# Computed minimum direct gap and ionisation energy for sheets that contain selenium

Using r2SCAN+D4 as implemented in VASP 6.6.1, we computed the minimum direct gap and ionisation energy of 19 sheets that contain selenium. The table below summarizes these values. Before these calculations, the structures had been relaxed with PBE+D3(BJ).

| crystal | form | minimum direct gap (eV) | ionisation energy (eV) |
|---|---|---|---|
| BiSb3Te3Se3 | 2 layers | 0.16 | 4.88 |
| Bi2Sb4Te6Se3 | 2 layers | 0.64 | 4.97 |
| BiSbTe2Se | 2 layers | 0.62 | 5.00 |
| BiSb3Te4Se2 | single layer | 1.16 | 5.11 |
| Sb2Se3 | 3 layers | 1.08 | 5.14 |
| Bi4Te5Se | 2 layers | 0.73 | 5.18 |
| As2Se3 | 2 layers | 0.96 | 5.30 |
| InBiTeSe2 | single layer | 0.71 | 5.54 |
| MgIn2Se4 | 2 layers | 1.04 | 5.61 |
| Bi2Sb4Te3Se6 | single layer | 1.29 | 5.61 |
| Bi2Se3 | 3 layers | 0.62 | 5.66 |
| Bi2TeSe2 | 2 layers | 0.99 | 5.70 |
| BiSbTeSe2 | single layer | 1.39 | 5.76 |
| Bi4Se5S | 2 layers | 0.75 | 5.79 |
| Ga2SeS | 2 layers | 2.24 | 5.86 |
| GaSe | turned 180°, Se over Se | 2.16 | 5.87 |
| In2SeS | 2 layers | 1.62 | 6.21 |
| InSe | single layer | 2.17 | 6.30 |
| Al2SeS | single layer | 3.08 | 6.31 |

In general, the ionisation energy is higher where the minimum direct gap is larger, although the trend is not strict. The trend does not hold for BiSb3Te4Se2 and Bi2Se3. Although the minimum direct gap of BiSb3Te4Se2, 1.16 eV, is larger than that of Bi2Se3, 0.62 eV, its ionisation energy is lower, at 5.11 eV against 5.66 eV. Another case that runs against the trend involves Bi2Sb4Te3Se6 and Bi4Se5S. Although the minimum direct gap of Bi2Sb4Te3Se6 is larger (1.29 eV versus 0.75 eV), its ionisation energy (5.61 eV) is lower than that of Bi4Se5S (5.79 eV). Averaged over the 11 crystals that contain bismuth, the minimum direct gap is 0.82 eV, compared with 1.79 eV for the remaining ones.